Calculated volume per atom, formation energy and maximum atomic spin moment of crystals of three elements

We calculated the volume per atom, formation energy and maximum atomic spin moment of 16 crystals of three elements with PBE. The calculations used VASP 6.6.1. The table gives the results. The mean atomic mass is not a calculated result. It follows from the formula. PBE tends to overestimate volumes slightly. This makes the densities slightly too low.

| crystal | volume per atom (Å³) | formation energy (eV/atom) | mean atomic mass (u) | max. spin moment of an atom (μB) |
|---|---|---|---|---|
| GdScO3 (Pmm2) | 14.49 | −3.242 | 50.04 | 6.76 |
| Mn2HgO4 (Fddd) | 12.63 | −1.276 | 53.49 | 3.54 |
| HfMnSi2 (Immm) | 14.29 | −0.668 | 72.40 | 1.44 |
| TaCoB2 (Pnma) | 9.56 | −0.635 | 65.38 | 0.00 |
| NbVSi4 (P2) | 13.86 | −0.492 | 42.70 | 0.00 |
| Mn5B2P (I4/mcm) | 9.73 | −0.473 | 40.91 | 1.74 |
| LaNi3B (Imma) | 14.51 | −0.444 | 65.16 | 0.00 |
| CrW2B2 (Pnnm) | 10.74 | −0.370 | 88.26 | 0.00 |
| Zr2Cr3Ru (P6_3/mmc) | 15.46 | −0.166 | 73.25 | 0.00 |
| LuMnC2 (Pnma) | 10.34 | −0.082 | 63.48 | 0.00 |
| Fe3NiAs2 (Pmc2_1) | 12.56 | −0.073 | 62.68 | 2.31 |
| CrNi6Mo (P2_1/m) | 11.49 | −0.047 | 62.51 | 1.49 |
| YCr3Ga2 (P6/mmm) | 16.92 | 0.008 | 64.06 | 2.50 |
| CoNiCu (I4mm) | 11.25 | 0.063 | 60.39 | 1.69 |
| Cr2BiP (P-6m2) | 18.34 | 0.072 | 85.99 | 2.88 |
| Cr4Pd2B (Fd-3m) | 12.73 | 0.203 | 61.66 | 2.35 |

No clear trend connects the formation energy with the mean atomic mass in this set.